The degree of spin polarisation near the Fermi level, density of states near the Fermi level and maximum atomic spin moment of 10 crystals of three elements were obtained from PBE calculations run in SIESTA, and the results are tabulated here. Before these calculations, all structures had been relaxed with PBEsol.

```
crystal          structure  degree of spin polarisation (%)  DOS within 0.2 eV of the Fermi level (states/eV per atom)  max. spin moment of an atom (μB)
CoNi6Cu             P4/mmm                            71.20                                                      1.141                              1.77
Fe3Ni2Rh              P3m1                            59.94                                                      0.802                              2.82
BiFeO3    cubic perovskite                            57.30                                                      0.479                              2.64
Cr2MoN3              P-3m1                            52.92                                                      0.766                              2.54
Fe2CoAg               Cmmm                            45.18                                                      0.538                              2.76
Mn2CoNi             P4/mmm                            44.21                                                      0.780                              3.17
MnCoS2               P-3m1                            14.98                                                      0.539                              2.58
FeBO3                 R-3c                            13.55                                                      0.352                              4.11
CoIrRu                I4mm                             2.36                                                      1.234                              0.97
ZrMnC                I-4m2                             1.33                                                      0.820                              2.37
```

In most cases, a larger maximum atomic spin moment went with a lower density of states near the Fermi level. One counterexample was Fe3Ni2Rh, whose maximum atomic spin moment of 2.82 μB was larger than that of MnCoS2, at 2.58 μB. Its density of states near the Fermi level, 0.802 states/eV per atom, was nevertheless higher than the 0.539 states/eV per atom found for MnCoS2. Averaged over the 4 crystals that contain iron, the maximum atomic spin moment was 3.08 μB. For the rest it was 2.23 μB. No crystal in the table had a maximum atomic spin moment above that of FeBO3, which was 4.11 μB, or below that of CoIrRu, which was 0.97 μB.